The table lists the maximum zone-centre phonon frequency without LO shift and mean nearest-neighbour distance of 7 crystals of three elements, calculated with SevenNet-l3i5 in SevenNet. Unlike the other columns, the mean atomic mass follows directly from the formula.

```
crystal,structure,"max. phonon at Γ, no LO shift (cm⁻¹)",mean atomic mass (u),mean nearest-neighbour distance (Å)
Cd3BN3,P4/mmm,1592,55.7,1.9173
CaCuO2,P4/mmm,562,33.9,2.0810
MgZnNi,Imma,334,49.5,2.5715
AlNi2Cu,P4/mmm,317,52.0,2.4940
In4Sb3N,P-4m2,313,104.8,2.6494
NiRuGe2,Pmn2_1,265,76.3,2.4277
Ge2SnS3,P-3m1,256,60.0,2.7708
```

The maximum zone-centre phonon frequency without LO shift peaks at 1592 cm⁻¹ for Cd3BN3 and bottoms out at 256 cm⁻¹ for Ge2SnS3. Crystals with a higher maximum zone-centre phonon frequency without LO shift mostly have a smaller mean nearest-neighbour distance. MgZnNi breaks the pattern relative to NiRuGe2. Its maximum zone-centre phonon frequency without LO shift is higher (334 cm⁻¹ against 265 cm⁻¹), and still its mean nearest-neighbour distance is larger (2.5715 Å against 2.4277 Å).